## Results for point defects in crystals that contain oxygen: defect formation energy, maximum shift of a host atom and gap between filled and empty levels

For 17 point defects in crystals that contain oxygen, defect formation energy, maximum shift of a host atom and gap between filled and empty levels were calculated with PBEsol using the unnamed plane-wave code. The results are given below.

| crystal | crystal structure | defect | defect formation energy (eV) | max. shift of a host atom (Å) | gap between filled and empty levels (eV) |
|---|---|---|---|---|---|
| TiZnO3 | R-3 | O interstitial, cell of 41 atoms | 1.68 | 0.6 | 2.79 |
| In2Ag3BiO6 | C2/m | Bi interstitial, cell of 37 atoms | 2.16 | 1.5 | 0.00 |
| ZnH2O2 | – | O vacancy, sheet, cell of 34 atoms | 3.42 | 1.1 | 2.28 |
| Sc2AlGaO6 | R3 | Sc vacancy (site 1 of 2), cell of 39 atoms | 12.93 | 0.2 | 0.00 |
| NiO | P4_2/mmc | O vacancy, cell of 31 atoms | 3.44 | 0.1 | 0.00 |
| K2NbSbO6 | Pmm2 | Sb vacancy, cell of 39 atoms | 11.78 | 0.1 | 0.00 |
| Ti3PbO8 | Cmmm | O vacancy (next to 1 Pb and 2 Ti), cell of 23 atoms | 1.50 | 0.9 | 1.60 |
| Cd3Cu2Sn3O8 | C2 | Cd-on-Sn antisite (site 1 of 2), cell of 32 atoms | 1.39 | 0.5 | 0.47 |
| AlIn2Cu3O6 | C2/m | O vacancy (next to 1 Al and 1 Cu), cell of 35 atoms | 3.97 | 0.3 | 1.31 |
| Lu2Si2O7 | P4_12_12 | Si vacancy, cell of 43 atoms | 12.78 | 1.5 | 0.69 |
| HfGeO4 | P6_3mc | Ge-on-Hf antisite, cell of 36 atoms | 5.84 | 0.2 | 3.95 |
| Al2O3 | R-3c | O vacancy, cell of 39 atoms | 6.92 | 0.1 | 4.05 |
| TaAlPb2O6 | Pmm2 | O vacancy (site 2 of 5), cell of 39 atoms | 5.02 | 0.2 | 0.00 |
| Sr3TaAl3Si2O14 | P321 | O interstitial, cell of 47 atoms | 1.16 | 0.5 | 4.29 |
| SrTa2O6 | P4/mmm | Sr interstitial, cell of 37 atoms | -2.79 | 0.1 | 0.00 |
| TiSiN2O | Cc | N vacancy (next to 2 Si and 1 Ti), cell of 29 atoms | 4.35 | 0.2 | 0.17 |
| ZrHf2TiO8 | P-42m | Zr vacancy, cell of 47 atoms | 16.50 | 0.3 | 0.00 |

The Zr vacancy in ZrHf2TiO8 has the highest defect formation energy, at 16.50 eV. The Sr interstitial in SrTa2O6 has the lowest, at -2.79 eV. No clear relation between gap between filled and empty levels and defect formation energy is seen in this table. The mean defect formation energy is 1.13 eV among the 3 crystals that contain tantalum and 6.33 eV among the rest.